### Table of band gap and effective hole mass for a set of crystals of space group P3m1

The table below lists the band gap and effective hole mass of 12 crystals of space group P3m1, all calculated with r2SCAN+rVV10 in VASP 6.6.1. Structural relaxation was done in a separate step with r2SCAN, ahead of these calculations.

| crystal | band gap (eV) | hole mass (mₑ) |
|---|---|---|
| Ga2In4As3P3 | 0.4 | 0.105 |
| ZnCd2HgSe4 | 0.5 | 0.168 |
| Zr2HfPb3S9 | 1.0 | 0.773 |
| Zn3Te2Se | 1.1 | 0.295 |
| ZnCd2HgS4 | 1.0 | 0.337 |
| Cd4Te3Se | 0.8 | 0.229 |
| HfSi2GeO8 | 4.6 | 1.979 |
| TiZnN2 | 1.4 | 0.426 |
| HfSi3C4 | 1.1 | 2.226 |
| ZrHfSnO6 | 3.2 | 0.957 |
| TiSi2GeO8 | 4.9 | 1.886 |
| ZrHfTiO6 | 2.2 | 0.709 |

HfSi3C4 stands out with the largest effective hole mass in the table (2.226 mₑ), and Ga2In4As3P3 has the smallest effective hole mass (0.105 mₑ). There is a general tendency for a larger effective hole mass to come with a larger band gap, with some exceptions. Compare ZrHfSnO6 with HfSi3C4: the band gap is larger for ZrHfSnO6 (3.2 eV against 1.1 eV), while the effective hole mass is smaller (0.957 mₑ against 2.226 mₑ).